Each of the 8 films with (11-20) faces that contain sulfur below appears with its band gap and ionisation energy, computed with HSE06@PBE in GPAW. Before these calculations, all structures had been relaxed with PBE.

```
crystal            crystal structure    film  band gap (eV)  ionisation energy (eV)
Mg2SeS(11-20)                   P3m1   4.1 Å           4.19                    7.15
ZnHgS2(11-20)                   P3m1   4.0 Å           3.15                    6.86
MgZn3Se2S2(11-20)               P3m1  10.0 Å           3.13                    6.56
MgHg2SeS2(11-20)                P3m1   4.3 Å           3.11                    6.62
MgCd2SeS2(11-20)                P3m1   8.4 Å           2.84                    6.78
CdPbTeS(11-20)                   R3m   8.5 Å           2.41                    5.69
Cd2HgSeS2(11-20)                P3m1   8.6 Å           1.97                    6.39
GeSnTeS(11-20)                   R3m   8.3 Å           1.41                    5.15
```

The ionisation energy ranges from 5.15 eV for GeSnTeS(11-20) to 7.15 eV for Mg2SeS(11-20). In general, a larger band gap goes with a higher ionisation energy in this table, though not in every case. For MgZn3Se2S2(11-20) and MgCd2SeS2(11-20), the tendency is reversed. Although MgZn3Se2S2(11-20) has the larger band gap (3.13 eV against 2.84 eV), its ionisation energy of 6.56 eV is lower than that of MgCd2SeS2(11-20), 6.78 eV. The 5 crystals that contain selenium have a mean ionisation energy of 6.70 eV, while the others average 5.90 eV.